Calculated formation energy and mean nearest-neighbour distance of crystals of space group P6_3/mmc

Calculated with r2SCAN in VASP 6.6.1, the formation energy and mean nearest-neighbour distance of 12 crystals of space group P6_3/mmc are collected in the table below.

\begin{tabular}{lrr}
\hline
crystal & formation energy (eV/atom) & mean nearest-neighbour distance (Å) \\
\hline
Zr2CO & -1.975 & 2.30 \\
MgMoN2 & -1.118 & 2.13 \\
MgWN2 & -1.108 & 2.13 \\
Ti3GeC2 & -0.995 & 2.22 \\
SrCuSb & -0.837 & 2.88 \\
Ir3W & -0.359 & 2.72 \\
YbMg2 & -0.116 & 3.23 \\
MoSiN2 & -0.085 & 2.04 \\
Cr2AlC & -0.067 & 2.13 \\
CuAg2Sn3 & 0.066 & 2.71 \\
MgAg2Pb & 0.115 & 2.83 \\
W2GeC & 0.187 & 2.28 \\
\hline
\end{tabular}

Of all entries, W2GeC shows the highest formation energy and Zr2CO the lowest, with 0.187 eV/atom and -1.975 eV/atom respectively. Between the mean nearest-neighbour distance and the formation energy, no clear relation can be seen in these results. With a mean nearest-neighbour distance of 2.30 Å for Zr2CO and 2.28 Å for W2GeC, the two are almost alike in this respect, while their formation energies of -1.975 eV/atom and 0.187 eV/atom differ clearly.